Below are PBE+U results for 18 crystals that contain cobalt. The calculations were run in VASP and give the formation energy and net spin moment per atom of each crystal.

```
crystal       structure  formation energy (eV/atom)  net moment per atom (μB)
Gd3TiCo            C2/m                        0.06                     4.487
Fe2CoCu3O6         C2/m                       -1.10                     1.000
Cd4Co6MoO16        Fmm2                       -1.37                     0.000
Ga2Co2Bi2O9        Pbam                       -1.73                     0.000
Ga2Co2Sb2O9        Pbam                       -1.76                     0.000
Mg4Co6O13          Fmm2                       -1.78                     0.000
Co3Hg3B4O12          R3                       -1.79                     0.136
CoSb2O6        P4_2/mnm                       -1.81                     0.333
Ca2Co2CuO5           C2                       -1.98                     0.586
Cr4CoNiO8          Imm2                       -2.09                     0.071
Li2CoGe2O6         Fdd2                       -2.10                     0.273
Ba2Co2O5           Ima2                       -2.11                     0.090
Li3CoP2O8        P2_1/m                       -2.48                     0.000
Mg8CoNiO10           P1                       -2.63                     0.050
Ca6ScCo3O12         R32                       -2.71                     0.000
K4Zn3CoF12         Cmmm                       -2.79                     0.150
Ti2VCoO6             R3                       -2.81                     0.000
Ba3Co2Si4O14         C2                       -2.92                     0.261
```

The data give no sign of a systematic connection between formation energy and net spin moment per atom.